**Density, mean nearest-neighbour distance and minimum direct gap across a set of crystals with the rock-salt structure**

For 7 crystals with the rock-salt structure, we calculated the density, mean nearest-neighbour distance and minimum direct gap with PBEsol+SOC, running VASP 6.6.1. Here is what came out. We did not calculate the mean atomic mass. It is simply worked out from the formula.

| crystal | density (g/cm³) | mean nearest-neighbour distance (Å) | minimum direct gap (eV) | mean atomic mass (u) |
|---|---|---|---|---|
| LiCl | 2.162 | 2.5343 | 6.296 | 21 |
| KF | 2.580 | 2.6539 | 6.117 | 29 |
| RbF | 3.947 | 2.8009 | 5.715 | 52 |
| NaCl | 2.206 | 2.8018 | 4.961 | 29 |
| SnSe | 6.245 | 2.9731 | 0.202 | 99 |
| PbSe | 8.439 | 3.0421 | 0.218 | 143 |
| SnTe | 6.574 | 3.1450 | 0.235 | 123 |

As a rough rule here, the higher the mean atomic mass, the larger the mean nearest-neighbour distance. The trend does not hold for RbF compared with NaCl. With 52 u against 29 u, RbF has the higher mean atomic mass, but its mean nearest-neighbour distance of 2.8009 Å is smaller than that of NaCl, which is 2.8018 Å. Of the crystals in the table, SnTe has the largest mean nearest-neighbour distance, at 3.1450 Å, and LiCl the smallest, at 2.5343 Å.